Crystals of three elements and their calculated formation energy and mean nearest-neighbour distance

For 9 crystals of three elements we calculated the formation energy and mean nearest-neighbour distance with PBEsol in GPAW, and the table collects the results. We didn't compute the mean atomic mass. It is set by the formula of each crystal.

| crystal | structure | formation energy (eV/atom) | mean nearest-neighbour distance (Å) | mean atomic mass (u) |
|---|---|---|---|---|
| TiTaC2 | Imma | -0.85 | 2.18 | 63.2 |
| Hf2VC3 | Immm | -0.71 | 2.20 | 74.0 |
| Ga2SeS2 | Cc | -0.64 | 2.34 | 56.5 |
| Pt4SbAs7 | R3 | -0.51 | 2.47 | 118.9 |
| MoSiGe | P3_212 | -0.37 | 2.60 | 65.6 |
| Li2AlAg | Heusler | -0.14 | 2.69 | 37.2 |
| Nb6BiSb | Pm-3 | -0.20 | 2.69 | 111.0 |
| WSnTe4 | Imma | 0.01 | 2.75 | 135.5 |
| LiIn2Cu | F-43m | -0.03 | 2.86 | 75.0 |

In general, a larger mean nearest-neighbour distance comes with a higher formation energy in this table, with some exceptions. Not every pair fits. For LiIn2Cu the mean nearest-neighbour distance is 2.86 Å and for WSnTe4 it is 2.75 Å, so LiIn2Cu is ahead there. Its formation energy, however, is lower: -0.03 eV/atom for LiIn2Cu, 0.01 eV/atom for WSnTe4. The mean nearest-neighbour distance spans from 2.18 Å for TiTaC2 up to 2.86 Å for LiIn2Cu.